### Table of transverse speed of sound, maximum zone-centre phonon frequency without LO shift and shear modulus: crystals that contain oxygen

The table lists 8 crystals that contain oxygen with their transverse speed of sound, maximum zone-centre phonon frequency without LO shift and shear modulus, all calculated with rigid-ion Morse in LAMMPS 22 Jul 2025.

```
crystal    structure  transverse speed of sound (km/s)  max. phonon at Γ, no LO shift (cm⁻¹)  shear modulus (GPa)
ZrGeO4          Pmmm                             4.660                                  1043               121.72
SiGeSn2O8       P2/m                             4.554                                   928               129.16
Li2Sn2O5        Ccc2                             1.652                                   878                10.63
BaSc2TiO6       Imm2                             3.564                                   872                60.87
Sc2ZnSiO6     P2_1/c                             4.514                                   853                95.46
ZrO2        fluorite                             5.111                                   714               161.83
MgZnO2        P4/mmm                             4.423                                   661               106.39
MnZn5O6         P3m1                             2.480                                   658                33.98
```

The shear modulus is highest for ZrO2 (161.83 GPa) and lowest for Li2Sn2O5 (10.63 GPa). As a tendency, the crystals with the higher transverse speeds of sound are also those with the higher shear moduli, with some exceptions. ZrGeO4 and SiGeSn2O8 go the other way. Although the transverse speed of sound of ZrGeO4 is higher (4.660 km/s versus 4.554 km/s), its shear modulus of 121.72 GPa is lower than the 129.16 GPa found for SiGeSn2O8.